**Calculated mean nearest-neighbour distance, surface energy, band gap and electron affinity for films that contain sulfur**

Below are 8 films that contain sulfur. For each, the table gives mean nearest-neighbour distance, surface energy, band gap and electron affinity, calculated with r2SCAN in the unnamed code.

| crystal | crystal structure | film | mean nearest-neighbour distance (Å) | surface energy (J/m²) | band gap (eV) | electron affinity (eV) |
|---|---|---|---|---|---|---|
| Mg2AlAgS4(100) | I-42m | 8.5 Å | 2.29 | 0.956 | 1.95 | 4.5 |
| ScTlS2(11-20) | P6_3/mmc | 9.3 Å | 2.64 | 0.631 | 1.68 | 2.8 |
| MgCdSeS(11-20) | P3m1 | 8.3 Å | 2.46 | 0.458 | 2.82 | 3.7 |
| AlAgHg2S4(100) | I-42m | 11.5 Å | 2.33 | 0.385 | 1.58 | 5.0 |
| Cu2GeTeS2(100) | Imm2 | 7.8 Å | 2.28 | 0.370 | 0.53 | 4.6 |
| SrS3(010) | Aea2 | 16.1 Å | 2.31 | 0.317 | 1.49 | 3.6 |
| LiCuS(101) | P4_2/mmc | 12.7 Å | 2.33 | 0.315 | 1.26 | 2.3 |
| HgGeS(11-20) | P3m1 | 10.7 Å | 2.52 | 0.227 | 1.26 | 4.2 |

Surface energy spans from 0.227 J/m² for HgGeS(11-20) to 0.956 J/m² for Mg2AlAgS4(100). So Mg2AlAgS4(100) has the highest surface energy and HgGeS(11-20) the lowest surface energy. As a rule, a larger band gap goes with a higher surface energy. Some crystals may not follow it. LiCuS(101) goes against this. Its band gap is larger than that of Cu2GeTeS2(100), 1.26 eV against 0.53 eV. Yet its surface energy is lower: 0.315 J/m² against 0.370 J/m².